### Computed maximum zone-centre phonon frequency without LO shift, minimum direct gap and mean nearest-neighbour distance of crystals of space group P3m1 that contain sulfur

Listed below are the maximum zone-centre phonon frequency without LO shift, minimum direct gap and mean nearest-neighbour distance of 10 crystals of space group P3m1 that contain sulfur. The values were calculated with VASP 6.6.1 at the r2SCAN level. It is not shown by such calculations that all of these crystals can be produced, and several are known only from theory.

```
crystal	max. phonon at Γ, no LO shift (cm⁻¹)	minimum direct gap (eV)	mean nearest-neighbour distance (Å)
Hg2PbTe2S	162	0.28	2.8053
Cd3TeS2	289	0.33	2.5907
Cd2HgSeS2	282	0.39	2.5752
HgPbTeS	186	0.47	2.7767
CdHgS2	290	0.56	2.5558
Cd3HgSe2S2	285	0.63	2.5915
Cd3HgS4	294	0.94	2.5513
Cd4Se3S	275	1.12	2.6144
Mg2TeS	350	2.12	2.5370
Mg3SeS2	378	3.43	2.4653
```

The upper end of the maximum zone-centre phonon frequency without LO shift range is occupied by Mg3SeS2 (378 cm⁻¹) and the lower end by Hg2PbTe2S (162 cm⁻¹). A larger mean nearest-neighbour distance is generally accompanied by a lower maximum zone-centre phonon frequency without LO shift, although the trend is not strict. An exception is provided by Cd3TeS2 and Cd2HgSeS2: Cd3TeS2 has the larger mean nearest-neighbour distance (2.5907 Å against 2.5752 Å), yet its maximum zone-centre phonon frequency without LO shift is higher (289 cm⁻¹ against 282 cm⁻¹). The 6 crystals that contain mercury show a mean maximum zone-centre phonon frequency without LO shift of 250 cm⁻¹, compared with 323 cm⁻¹ for the remaining ones.